Results: mean nearest-neighbour distance and density of crystals that contain arsenic

Below are the mean nearest-neighbour distance and density of 11 crystals that contain arsenic. Every value was computed with PBEsol using GPAW 26.7.0.

```
crystal      structure  mean nearest-neighbour distance (Å)  density (g/cm³)
MgGeAsP     I2_12_12_1                               2.4177            3.616
ZnAlAsS            R3m                               2.3578            3.921
ScAs          P6_3/mmc                               2.6563            4.074
Ca5Ga2As6         Pbam                               2.6806            4.307
AlGaInAs3         Pmm2                               2.4878            4.916
AlB3Sb2As2        Cmm2                               2.2160            5.199
AlIn3As4            Cm                               2.5419            5.228
GaInSbAs          P3m1                               2.5567            5.587
LiSn2As2          R-3m                               2.7122            5.738
LiZnFe2As2        Pmma                               2.4001            6.626
Nb6AsC5          P-31m                               2.2380            7.976
```

Of all the entries, Nb6AsC5 comes out with the highest density (7.976 g/cm³) and MgGeAsP with the lowest density (3.616 g/cm³). The table shows no clear relationship between the mean nearest-neighbour distance and the density. MgGeAsP and LiZnFe2As2 have almost the same mean nearest-neighbour distance (2.4177 Å and 2.4001 Å), but their density differs clearly: 3.616 g/cm³ against 6.626 g/cm³.